Computed electron affinity and band gap for single layers

Each of the 18 single layers in the table was calculated with MS2 using GPAW 26.7.0, and the columns give their electron affinity and band gap. Before these calculations, the structures were relaxed with a different method, PBEsol.

<table>
<tr><th>crystal</th><th>electron affinity (eV)</th><th>band gap (eV)</th></tr>
<tr><td>ZrTiSe4</td><td>5.37</td><td>0.000</td></tr>
<tr><td>TiIN</td><td>5.31</td><td>0.157</td></tr>
<tr><td>As</td><td>3.74</td><td>0.555</td></tr>
<tr><td>CdSe</td><td>4.55</td><td>0.625</td></tr>
<tr><td>ZrSe2</td><td>5.15</td><td>0.630</td></tr>
<tr><td>Zr4Se3S5</td><td>5.24</td><td>0.959</td></tr>
<tr><td>TiS2</td><td>6.02</td><td>1.040</td></tr>
<tr><td>MoTe2</td><td>3.79</td><td>1.216</td></tr>
<tr><td>PbSe</td><td>3.13</td><td>1.286</td></tr>
<tr><td>MoSe2</td><td>3.89</td><td>1.570</td></tr>
<tr><td>MoS2</td><td>4.30</td><td>1.795</td></tr>
<tr><td>WMoS4</td><td>4.12</td><td>1.839</td></tr>
<tr><td>SnBr2</td><td>4.09</td><td>2.374</td></tr>
<tr><td>GeO</td><td>3.47</td><td>2.398</td></tr>
<tr><td>PbO</td><td>2.01</td><td>2.840</td></tr>
<tr><td>SnO</td><td>2.56</td><td>3.193</td></tr>
<tr><td>MgO</td><td>1.82</td><td>3.208</td></tr>
<tr><td>MgZnCl4</td><td>2.60</td><td>5.489</td></tr>
</table>

The largest band gap in the table belongs to MgZnCl4 (5.489 eV), the smallest to ZrTiSe4 (0.000 eV). Crystals with a larger band gap tend to have a smaller electron affinity, although the trend is not without exceptions. MoS2 and As show that the rule can fail. The band gap is larger for MoS2 (1.795 eV) than for As (0.555 eV), whereas the electron affinity is larger for MoS2 (4.30 eV) than for As (3.74 eV).